Here we present surface energy and mean nearest-neighbour distance for 11 films that contain germanium, all calculated with SevenNet-l3i5 in SevenNet.

| crystal | crystal structure | film | surface energy (J/m²) | mean nearest-neighbour distance (Å) |
|---|---|---|---|---|
| Sc2GeTe3Se(100) | Imm2 | 11.6 Å | 0.1 | 2.714 |
| GeSnTeSe(11-20) | R3m | 4.2 Å | 0.2 | 2.694 |
| Ni2Ge3(10-10) | P-3m1 | 10.5 Å | 0.8 | 2.388 |
| ZrGeO4(001) | I4_1/a | 5.3 Å | 0.9 | 1.850 |
| PtGe2(001) | Pnnm | 11.7 Å | 0.9 | 2.488 |
| WSiGe(110) | I4mm | 4.6 Å | 1.1 | 2.630 |
| NiPdSiGe(100) | Pmn2_1 | 6.9 Å | 1.2 | 2.356 |
| CoGe(100) | C2/m | 11.6 Å | 1.6 | 2.373 |
| SiGeN2O(100) | P2_1 | 4.8 Å | 1.6 | 1.664 |
| Co2SiGe(001) | P2_1 | 4.5 Å | 1.7 | 2.312 |
| Ge2SiN4(010) | P2_1/m | 4.6 Å | 2.2 | 1.745 |

In this set, the surface energy spans 0.1 J/m² (Sc2GeTe3Se(100)) to 2.2 J/m² (Ge2SiN4(010)). Crystals with a larger mean nearest-neighbour distance tend to have a lower surface energy.

An exception appears for CoGe(100) and ZrGeO4(001), where CoGe(100) has the larger mean nearest-neighbour distance (2.373 Å against 1.850 Å) but a higher surface energy (1.6 J/m² against 0.9 J/m²). The 5 crystals that contain silicon have a mean surface energy of 1.6 J/m², compared with 0.8 J/m² for the rest.